This table holds calculated values of lattice parameter b, lattice parameter a and maximum zone-centre phonon frequency without LO shift for 9 crystals of space group P2. The calculations used SevenNet-l3i5+D3(BJ) and were run in SevenNet.

```
crystal     b (Å)   a (Å)  max. phonon at Γ, no LO shift (cm⁻¹)
HfTiI8     8.1720  6.8771                                   249
VSbBr8     7.7533  6.3091                                   328
ScTaCl8    7.2300  6.1635                                   406
ScVCl8     6.9834  5.9971                                   411
HfTiCl8    7.2297  6.0513                                   416
ZrHfCl4F4  7.0437  5.6199                                   644
HfTiF8     6.1787  4.9451                                   756
YScTa2O8   5.6972  4.9830                                   805
ScTa2AlO8  5.6082  4.6697                                   821
```

At the top of the maximum zone-centre phonon frequency without LO shift range stands ScTa2AlO8 with 821 cm⁻¹. At the bottom stands HfTiI8 with 249 cm⁻¹. The table shows a tendency for the lattice parameter a to drop as the maximum zone-centre phonon frequency without LO shift rises. HfTiCl8 and ScVCl8 go against this tendency. HfTiCl8 has the higher maximum zone-centre phonon frequency without LO shift (416 cm⁻¹ against 411 cm⁻¹), yet its lattice parameter a, 6.0513 Å, is larger than that of ScVCl8, 5.9971 Å.